## Table: volumes per atom of crystals of space group P-3m1

The table lists volumes per atom for 8 crystals of space group P-3m1, calculated with PBEsol in Quantum ESPRESSO. Only the mean atomic mass is not computed here. It is derived from the formula.

```
crystal     volume per atom (Å³)  mean atomic mass (u)
Ga2InN3                     10.4                  49.4
ZrHfTaN3                    11.2                  82.1
Zr3HfW2N6                   11.2                  75.3
Ag2W3O9                     12.4                  65.1
TiTaAlC                     13.9                  67.0
BaMg2N2                     15.6                  42.8
Au3Sn2Sb4                   25.4                 146.2
Cs2ScCuCl6                  26.7                  58.7
```

The volume per atom is largest for Cs2ScCuCl6 and smallest for Ga2InN3, at 26.7 Å³ and 10.4 Å³. This table shows no consistent relation between the mean atomic mass and the volume per atom. Crystals that contain nitrogen, 4 in all, show a mean volume per atom of 12.1 Å³. For the others the mean is 19.6 Å³.